This brief covers 14 crystals that contain phosphorus. For each, it gives longitudinal speed of sound and minimum optical phonon frequency. The values come from r2SCAN calculations run in the unnamed code.

```
crystal,longitudinal speed of sound (km/s),min. optical phonon at Γ (cm⁻¹)
ZnSnPF (P4/mmm),4.01,-68.8
In2SbP (R-3m),3.94,77.4
Al3AsP2 (P3m1),7.31,83.8
In2AsP (Pm),4.51,42.9
In2AsP (R-3m),4.44,85.4
K4CdP2 (R-3m),3.67,52.2
Al5InP6 (P31m),7.26,91.1
AuPS4 (I-4),3.19,94.8
GaIn3SbP3 (R3m),4.69,59.3
AgPO3 (Fd-3m),7.61,-64.7
Al5AsP4 (I-4),7.65,148.5
In3AsP2 (Imm2),4.64,60.3
Ga2AsP (Pmn2_1),5.60,79.0
ZrCoP2 (P4/nmm),6.85,94.2
```

For minimum optical phonon frequency, Al5AsP4 leads with 148.5 cm⁻¹. ZnSnPF comes last with −68.8 cm⁻¹. No clear trend links the longitudinal speed of sound to the minimum optical phonon frequency here.

A mean minimum optical phonon frequency of 107.8 cm⁻¹ holds for the 3 crystals that contain aluminium. The remaining ones average 46.5 cm⁻¹. ZnSnPF and In2SbP match closely in longitudinal speed of sound (4.01 km/s, 3.94 km/s). They part clearly in minimum optical phonon frequency (−68.8 cm⁻¹, 77.4 cm⁻¹). A negative frequency in this table stands for an imaginary frequency. An imaginary frequency means the structure is not stable in this form.